This table contains 13 films that contain magnesium. Their band gap, ionisation energy and electron affinity were computed in GPAW with HSE06@PBE. Before the values were calculated, the structures were relaxed with PBE.

| crystal | crystal structure | film | band gap (eV) | ionisation energy (eV) | electron affinity (eV) |
|---|---|---|---|---|---|
| MgF2(100) | rutile | 11.7 Å | 8.61 | 11.357 | 2.75 |
| MgZnF4(100) | P-42_1m | 4.7 Å | 7.09 | 10.858 | 3.77 |
| CsMgCl3(11-20) | P6_3/mmc | 7.4 Å | 6.02 | 7.796 | 1.78 |
| Mg3Zn2O5(0001) | – | 11 Å, Zn at the surface | 3.63 | 7.197 | 3.57 |
| MgCd2SeS2(11-20) | P3m1 | 4.2 Å | 3.30 | 6.827 | 3.52 |
| MgHg2SeS2(11-20) | P3m1 | 4.3 Å | 3.11 | 6.617 | 3.50 |
| MgZnSe2(10-10) | P6_3mc | 10.8 Å | 2.66 | 6.448 | 3.79 |
| MgTe(10-10) | wurtzite | 4.0 Å | 3.60 | 6.316 | 2.72 |
| MgZnO2(11-20) | P-6m2 | 8.8 Å | 2.91 | 6.305 | 3.39 |
| MgCdTe2(11-20) | P3m1 | 9.3 Å | 2.67 | 6.109 | 3.44 |
| MgCd2Te3(11-20) | P3m1 | 4.7 Å | 2.88 | 6.039 | 3.15 |
| Mg4ZnS5(100) | C2/m | 21.2 Å | 2.37 | 5.771 | 3.40 |
| Mg2ZnSi3N6(010) | Cm | 13.8 Å | 2.51 | 5.501 | 2.99 |

The band gap ranges from 2.37 eV for Mg4ZnS5(100) to 8.61 eV for MgF2(100). A tendency is seen for the band gap to rise with the ionisation energy: a higher ionisation energy mostly goes with a larger band gap. An exception is found in MgHg2SeS2(11-20) and MgTe(10-10): the ionisation energy of MgHg2SeS2(11-20) is higher (6.617 eV against 6.316 eV), yet its band gap is smaller (3.11 eV against 3.60 eV).